**Calculated density, formation energy, volume per atom and band gap of crystals of four elements**

This page gathers density, formation energy, volume per atom and band gap for 17 crystals of four elements. None of these numbers are measured. They come from r2SCAN calculations run in the unnamed plane-wave code.

```
crystal                density (g/cm³)  formation energy (eV/atom)  volume per atom (Å³)  band gap (eV)
Ca6SiSnN2 (Fm-3m)                3.049                       -0.85                 22.61           0.00
Mg3AlGaO6 (R3m)                  3.716                       -2.70                 10.79           3.78
Li2NbVO6 (R-3)                   4.288                       -2.57                  9.83           1.65
AlGa2As2P (Pm)                   4.379                       -0.54                 21.95           1.67
Cs2WBr3Cl3 (R3m)                 4.474                       -1.48                 32.81           0.00
Na2La2Ti3O10 (I4/mmm)            4.936                       -3.30                 12.42           2.59
YMg2TaO6 (P4/mmm)                4.963                       -2.47                 13.87           1.10
TiNb2VO8 (Cmm2)                  5.126                       -2.95                 11.14           0.00
Ca3Ag3AsP2 (P3)                  5.254                       -0.88                 20.39           0.00
Zn3Cd2Te3Se2 (R3m)               5.562                       -0.62                 28.71           0.65
GaIn2Sb2As (Imm2)                5.568                       -0.26                 30.71           0.00
LiAuRe2O8 (I-4)                  7.260                       -1.51                 13.42           1.60
CaMg2Hg3O6 (C2/m)                7.499                       -1.75                 14.51           2.56
Hg6TeSe3S2 (P3m1)                7.705                       -0.21                 29.31           0.00
ZrHf2GeO8 (Pmm2)                 8.220                       -3.10                 10.92           1.60
InBiTeO2 (I4mm)                  8.357                       -1.03                 19.21           0.00
Ta2V2CN (P3m1)                  11.129                       -0.78                 12.18           0.00
```

Crystals with a higher formation energy tend to have a larger volume per atom as well, though not in every case. The tendency does not hold for AlGa2As2P and Cs2WBr3Cl3. The formation energy of AlGa2As2P is -0.54 eV/atom and that of Cs2WBr3Cl3 is -1.48 eV/atom, but the volume per atom of AlGa2As2P (21.95 Å³) is smaller than that of Cs2WBr3Cl3 (32.81 Å³). Likewise, Li2NbVO6 and Na2La2Ti3O10 do not follow the pattern. Although the formation energy of Li2NbVO6 (-2.57 eV/atom) is higher than that of Na2La2Ti3O10 (-3.30 eV/atom), the volume per atom of Li2NbVO6 (9.83 Å³) is smaller than that of Na2La2Ti3O10 (12.42 Å³). The volume per atom ranges from 9.83 Å³ for Li2NbVO6 up to 32.81 Å³ for Cs2WBr3Cl3. Averaged over the 9 crystals that contain oxygen, the volume per atom is 12.90 Å³, compared with 24.83 Å³ for the rest.